### Computed ionisation energy, band gap and electron affinity for films that contain oxygen

The table below lists the ionisation energy, band gap and electron affinity of 10 films that contain oxygen, all calculated with LAK in VASP. The crystal structures had already been relaxed with PBE before these calculations were made.

```
crystal,crystal structure,film,ionisation energy (eV),band gap (eV),electron affinity (eV)
Ag2O(111),Pn-3m,11.1 Å,5.3,0.6,4.62
Sn2SO3(010),–,"12 Å, S at the surface",6.0,0.4,5.64
NbNO(110),I4_1md,5.6 Å,6.6,2.3,4.35
Ag2SO4(001),Fddd,6.1 Å,6.8,2.0,4.74
NbVO5(100),Pmn2_1,7.4 Å,7.4,2.5,4.87
SiO2(100),P4_32_12,10.2 Å,7.4,2.6,4.81
GdVO4(110),I4_1/amd,5.1 Å,7.8,3.5,4.32
NiWO4(001),P2/c,7.4 Å,7.9,1.9,6.08
TiO2(100),C2/m,5.9 Å,8.3,3.8,4.53
GeO2(100),rutile,4.5 Å,9.1,3.1,5.97
```

Where the band gap is larger, the ionisation energy is usually higher as well. One pair that breaks the pattern is NbVO5(100) and NiWO4(001). Although NbVO5(100) has a larger band gap (2.5 eV, compared with 1.9 eV for NiWO4(001)), its ionisation energy is lower (7.4 eV, compared with 7.9 eV). No crystal in the table has an ionisation energy above that of GeO2(100), which comes to 9.1 eV, and none falls below that of Ag2O(111), at 5.3 eV.